**Computed volume per atom, band gap, formation energy and density in crystals of space group P-43m**

The values in this table were calculated, not taken from elsewhere: volume per atom, band gap, formation energy and density for 9 crystals of space group P-43m, from PBE runs in the unnamed code.

```json
[
  {"crystal": "GeC7", "volume per atom (Å³)": 7.219, "band gap (eV)": 2.40, "formation energy (eV/atom)": 0.7015, "density (g/cm³)": 4.51},
  {"crystal": "Co4Cu5Si3", "volume per atom (Å³)": 13.344, "band gap (eV)": 0.00, "formation energy (eV/atom)": 0.1681, "density (g/cm³)": 6.61},
  {"crystal": "Al5Ga3Au4", "volume per atom (Å³)": 18.801, "band gap (eV)": 0.00, "formation energy (eV/atom)": -0.3525, "density (g/cm³)": 8.33},
  {"crystal": "Mg3As2P4", "volume per atom (Å³)": 22.906, "band gap (eV)": 0.00, "formation energy (eV/atom)": -0.1275, "density (g/cm³)": 2.79},
  {"crystal": "Si4Ge3Sn", "volume per atom (Å³)": 23.404, "band gap (eV)": 0.18, "formation energy (eV/atom)": 0.0848, "density (g/cm³)": 3.98},
  {"crystal": "GaAl3As4", "volume per atom (Å³)": 23.553, "band gap (eV)": 1.03, "formation energy (eV/atom)": -0.4539, "density (g/cm³)": 3.97},
  {"crystal": "Ge7Sn", "volume per atom (Å³)": 25.428, "band gap (eV)": 0.00, "formation energy (eV/atom)": 0.0285, "density (g/cm³)": 5.12},
  {"crystal": "NaSc3HgAs4", "volume per atom (Å³)": 27.617, "band gap (eV)": 0.60, "formation energy (eV/atom)": -0.5304, "density (g/cm³)": 4.40},
  {"crystal": "Cd3HgTe4", "volume per atom (Å³)": 36.365, "band gap (eV)": 0.18, "formation energy (eV/atom)": -0.3854, "density (g/cm³)": 5.98}
]
```

Of all the crystals in the table, Cd3HgTe4 came out with the largest volume per atom, 36.365 Å³, while GeC7 came out with the smallest volume per atom, 7.219 Å³. Crystals with a higher formation energy mostly had a smaller volume per atom. One exception was Si4Ge3Sn: its formation energy was higher than that of Al5Ga3Au4 (0.0848 eV/atom against -0.3525 eV/atom), yet its volume per atom was larger (23.404 Å³ against 18.801 Å³).